Crystals that contain lithium: calculated Poisson's ratio and volume per atom

The following table contains calculated values of the Poisson's ratio and volume per atom for 13 crystals that contain lithium. The calculations were performed in VASP 6.6.1 with PBEsol.

| crystal | structure | Poisson's ratio | volume per atom (Å³) |
|---|---|---|---|
| Na2LiN3O6 | Imm2 | 0.3753 | 12.20 |
| Li3Pd | I4/mmm | 0.3743 | 14.19 |
| LiLa3 | Cu3Au type | 0.3353 | 31.18 |
| LiInSe2 | P3m1 | 0.3351 | 25.67 |
| Li4PH | I4_1/a | 0.3070 | 13.96 |
| LiNi3H4 | Pm-3m | 0.3026 | 6.11 |
| Li9P2N | R-3m | 0.2821 | 16.27 |
| Li3TaSe3S | R3m | 0.2701 | 29.19 |
| SrLi2GeS4 | I-42m | 0.2671 | 20.41 |
| LiZrAlPd | F-43m | 0.2591 | 15.62 |
| LiHfAlPd | F-43m | 0.2540 | 15.31 |
| Li2AlGaO4 | C2/m | 0.2299 | 8.46 |
| Li6H5F | C2/m | 0.1091 | 7.95 |

The Poisson's ratio ranges from 0.1091 for Li6H5F to 0.3753 for Na2LiN3O6. The volume per atom and the Poisson's ratio of these crystals do not appear to be related in any clear way.